Below are band gap, density and volume per atom for 9 crystals of 5 elements. They come from calculations with r2SCAN, carried out in VASP.

```
crystal                band gap (eV)  density (g/cm³)  volume per atom (Å³)
CsAg2IBrCl (Amm2)               2.66            4.503                 36.32
Al2InBSb2As2 (Amm2)             0.00            4.819                 24.68
Cd2GeSnAsP3 (Cm)                0.00            4.922                 24.63
Al2Ga3InSb4As2 (C2)             0.00            6.206                 22.63
Sr2Pd4SbAs2P (P4mm)             0.00            7.400                 20.27
Ba2SrHf2TiO9 (Cmmm)             2.96            7.386                 13.66
KNaLa2Sn4O12 (I4/mmm)           2.35            6.271                 13.33
CsSrNbWO6 (F-43m)               0.00            7.399                 13.31
Zr2Hf2TaNbN6 (Amm2)             0.00           10.842                 11.45
```

There is a tendency for the volume per atom to go down as the density goes up, with some exceptions. Compare Sr2Pd4SbAs2P and KNaLa2Sn4O12: density 7.400 g/cm³ and 6.271 g/cm³, volume per atom 20.27 Å³ and 13.33 Å³. Here the crystal with the higher density has the larger volume per atom, against the trend. Density is mean atomic mass divided by volume per atom. For Sr2Pd4SbAs2P the volume per atom is larger than for KNaLa2Sn4O12, but the mean atomic mass is 90.35 u compared with 50.34 u. The heavier atoms are therefore what makes Sr2Pd4SbAs2P the denser crystal. Averaged over the 3 crystals that contain oxygen, the volume per atom is 13.43 Å³. For the rest it is 23.33 Å³. Calculations of this kind do not show whether all of these crystals can be made. Some of them exist only on paper.